## Computed density and mean nearest-neighbour distance of crystals of three elements

Tabulated are calculated density and mean nearest-neighbour distance (PBEsol, SIESTA) for 19 crystals of three elements.

<table>
<tr><th>crystal</th><th>density (g/cm³)</th><th>mean nearest-neighbour distance (Å)</th></tr>
<tr><td>Li6SeC (P-6m2)</td><td>2.0</td><td>2.199</td></tr>
<tr><td>CaClF (P4/nmm)</td><td>3.1</td><td>2.538</td></tr>
<tr><td>K3AgBr4 (Pm-3m)</td><td>3.6</td><td>3.151</td></tr>
<tr><td>Mg4Te3Se (Cm)</td><td>3.7</td><td>2.695</td></tr>
<tr><td>TiVAl2 (P4/mmm)</td><td>4.3</td><td>2.713</td></tr>
<tr><td>ScAsO4 (I4_1/amd)</td><td>4.4</td><td>1.791</td></tr>
<tr><td>ScNbO4 (P2/c)</td><td>4.8</td><td>1.946</td></tr>
<tr><td>Ba3Te2Se (P-6m2)</td><td>5.2</td><td>3.399</td></tr>
<tr><td>ScInN2 (I4_1/amd)</td><td>6.5</td><td>2.232</td></tr>
<tr><td>YPb3S4 (Pm-3m)</td><td>7.0</td><td>2.922</td></tr>
<tr><td>GaAgO2 (R-3m)</td><td>7.2</td><td>2.029</td></tr>
<tr><td>HfSn3O8 (P2/m)</td><td>7.3</td><td>2.084</td></tr>
<tr><td>Mo2AlN (P6_3/mmc)</td><td>7.6</td><td>2.304</td></tr>
<tr><td>InCuSn (P4mm)</td><td>8.1</td><td>2.891</td></tr>
<tr><td>TaW3Si8 (Pmmm)</td><td>9.7</td><td>2.621</td></tr>
<tr><td>AgAuSn2 (P3m1)</td><td>9.9</td><td>2.807</td></tr>
<tr><td>Hf3Ni2Si3 (Cmcm)</td><td>10.2</td><td>2.439</td></tr>
<tr><td>CrWB2 (Amm2)</td><td>11.5</td><td>2.028</td></tr>
<tr><td>Pt8Si7Ge (Cm)</td><td>12.5</td><td>2.441</td></tr>
</table>

The mean nearest-neighbour distance ranges from 1.791 Å for ScAsO4 to 3.399 Å for Ba3Te2Se. Sorting by mean nearest-neighbour distance reveals no consistent pattern in the density. For GaAgO2 and CrWB2, the mean nearest-neighbour distances are close (2.029 Å, 2.028 Å), the densities distinctly apart (7.2 g/cm³, 11.5 g/cm³).